### Crystals of space group Pm: minimum direct gap and lattice parameter b

The calculations used LDA in SIESTA and cover 12 crystals of space group Pm. For each, the table gives the minimum direct gap and lattice parameter b.

| crystal | minimum direct gap (eV) | b (Å) |
|---|---|---|
| HfTi2SiO8 | 1.70 | 2.938 |
| W4SeS7 | 1.36 | 3.148 |
| Al3Ga2InN6 | 2.16 | 3.169 |
| W3MoSe6S2 | 1.22 | 3.235 |
| Mo4TeSe6S | 1.01 | 3.283 |
| Mo4Te3Se5 | 0.89 | 3.362 |
| MgCdSn2O4 | 1.15 | 3.479 |
| ZrSeS2 | 0.60 | 3.633 |
| Al3Ga2InP6 | 1.42 | 3.892 |
| Al3Ga2InAs6 | 0.95 | 4.041 |
| Pb2TeS | 0.48 | 4.348 |
| Al3Ga2InSb6 | 0.58 | 4.364 |

On the whole, the minimum direct gap and the lattice parameter b move in opposite directions, with a larger minimum direct gap mostly matching a smaller lattice parameter b. Al3Ga2InP6 and Mo4TeSe6S run against this tendency. Al3Ga2InP6 has the larger minimum direct gap of the two (1.42 eV against 1.01 eV), yet its lattice parameter b is larger (3.892 Å against 3.283 Å). The mean minimum direct gap is 0.79 eV among the 3 crystals that contain tellurium and 1.24 eV among the others.